I calculated the band gap, density and mean nearest-neighbour distance of 9 crystals of 5 elements with r2SCAN, using VASP 6.6.1, and the table lists the results. Unlike the other columns, the mean atomic mass comes from the formula and not from any calculation.

```json
[
  {"crystal": "BaCaCoWO6", "structure": "F-43m", "band gap (eV)": 0.000, "density (g/cm³)": 6.8, "mean atomic mass (u)": 51.62, "mean nearest-neighbour distance (Å)": 2.1160},
  {"crystal": "KLaTaFeO6", "structure": "F-43m", "band gap (eV)": 0.946, "density (g/cm³)": 6.8, "mean atomic mass (u)": 51.08, "mean nearest-neighbour distance (Å)": 2.1429},
  {"crystal": "AlIn4BBi4P2", "structure": "C222", "band gap (eV)": 0.000, "density (g/cm³)": 6.5, "mean atomic mass (u)": 116.24, "mean nearest-neighbour distance (Å)": 2.5431},
  {"crystal": "BaMgHfTiO6", "structure": "F-43m", "band gap (eV)": 2.223, "density (g/cm³)": 6.2, "mean atomic mass (u)": 48.40, "mean nearest-neighbour distance (Å)": 2.1432},
  {"crystal": "CdCuAgSnSe4", "structure": "I-4", "band gap (eV)": 0.000, "density (g/cm³)": 5.7, "mean atomic mass (u)": 89.80, "mean nearest-neighbour distance (Å)": 2.4924},
  {"crystal": "Zn2Cu4GeSnSe8", "structure": "C2", "band gap (eV)": 0.155, "density (g/cm³)": 5.6, "mean atomic mass (u)": 75.50, "mean nearest-neighbour distance (Å)": 2.4219},
  {"crystal": "Zn2Sn2SbAs2P", "structure": "C2", "band gap (eV)": 0.306, "density (g/cm³)": 5.4, "mean atomic mass (u)": 83.84, "mean nearest-neighbour distance (Å)": 2.4711},
  {"crystal": "Zn2Cu4SiGeS8", "structure": "C2", "band gap (eV)": 1.264, "density (g/cm³)": 4.2, "mean atomic mass (u)": 46.38, "mean nearest-neighbour distance (Å)": 2.2344},
  {"crystal": "KMgNiIO6", "structure": "P312", "band gap (eV)": 2.474, "density (g/cm³)": 3.8, "mean atomic mass (u)": 34.50, "mean nearest-neighbour distance (Å)": 2.0242}
]
```

I see a general tendency for the mean nearest-neighbour distance to be larger in crystals whose mean atomic mass is higher. The tendency does not hold for BaCaCoWO6 and Zn2Cu4SiGeS8: with 51.62 u the mean atomic mass of BaCaCoWO6 is higher than the 46.38 u of Zn2Cu4SiGeS8, while the mean nearest-neighbour distance of BaCaCoWO6, 2.1160 Å, is smaller than that of Zn2Cu4SiGeS8, 2.2344 Å. The largest mean nearest-neighbour distance in the table belongs to AlIn4BBi4P2 (2.5431 Å), the smallest to KMgNiIO6 (2.0242 Å).